The volume per atom, bulk modulus and elastic constant C11 of 16 crystals that contain scandium are listed in the table below. All values were calculated with MACE-MPA-0 in MACE.

```
crystal       structure  volume per atom (Å³)  bulk modulus (GPa)  C11 (GPa)
Sc2Se2S           P-6m2                 25.45               55.96         96
ScAl2GaSe6           R3                 22.04               65.01        103
Sc2CdSi2O8        P-3c1                 14.67               83.75        120
ScAl2GaS6            R3                 18.72               90.80        146
Sc2Ga2As3N       I4/mmm                 18.12               92.15        171
ScAl2       cubic Laves                 18.29               97.98        192
Ca2ScAuO4        P4/mmm                 14.12              103.41        234
ScAlIn2O6         P-6m2                 12.27              159.44        248
ScGa3O6           P-3m1                 11.00              173.57        275
LuScAlInO6           R3                 11.75              167.78        299
Li2ScTaIr4         R-3m                 14.72              178.79        300
LaScAlGaO6           R3                 11.15              169.67        316
YSc2AlN4         P4/mmm                 11.91              181.56        333
Sc2Hf3BC4           R3m                 13.15              186.24        352
Sc6InN7            R-3m                 11.73              185.31        398
ScTaSi2O8           I-4                  9.74              212.52        425
```

In most cases, the elastic constant C11 is higher where the bulk modulus is higher. The tendency does not hold for ScGa3O6 and LuScAlInO6. With a bulk modulus of 173.57 GPa, ScGa3O6 exceeds LuScAlInO6 (167.78 GPa), but its elastic constant C11, 275 GPa, is lower than that of LuScAlInO6, 299 GPa. The bulk modulus is highest for ScTaSi2O8 (212.52 GPa) and lowest for Sc2Se2S (55.96 GPa).